## Worked example: band gap, volume per atom, elastic constant C12 and Young's modulus of crystals of space group R3m

Consider the 6 crystals of space group R3m in the table below, whose band gap, volume per atom, elastic constant C12 and Young's modulus have been obtained from PBEsol calculations run in VASP.

| crystal | band gap (eV) | volume per atom (Å³) | C12 (GPa) | Young's modulus (GPa) |
|---|---|---|---|---|
| VWN | 0.000 | 11.131 | 241.5 | 267.91 |
| Al4Sb3P | 0.249 | 26.973 | 36.9 | 79.02 |
| MgS | 3.323 | 22.538 | 49.8 | 49.15 |
| BaAsH | 0.479 | 24.982 | 21.5 | 45.01 |
| Na2Li2TeSe | 2.070 | 24.713 | 20.9 | 26.74 |
| CsGeI3 | 0.381 | 39.939 | 10.4 | 25.90 |

The elastic constant C12 is highest for VWN, at 241.5 GPa, and lowest for CsGeI3, at 10.4 GPa. As a rule, though not without exceptions, a higher Young's modulus goes together with a higher elastic constant C12 in this table. Al4Sb3P and MgS go against this tendency. Al4Sb3P has the higher Young's modulus (79.02 GPa against 49.15 GPa), yet its elastic constant C12 is lower: 36.9 GPa against 49.8 GPa.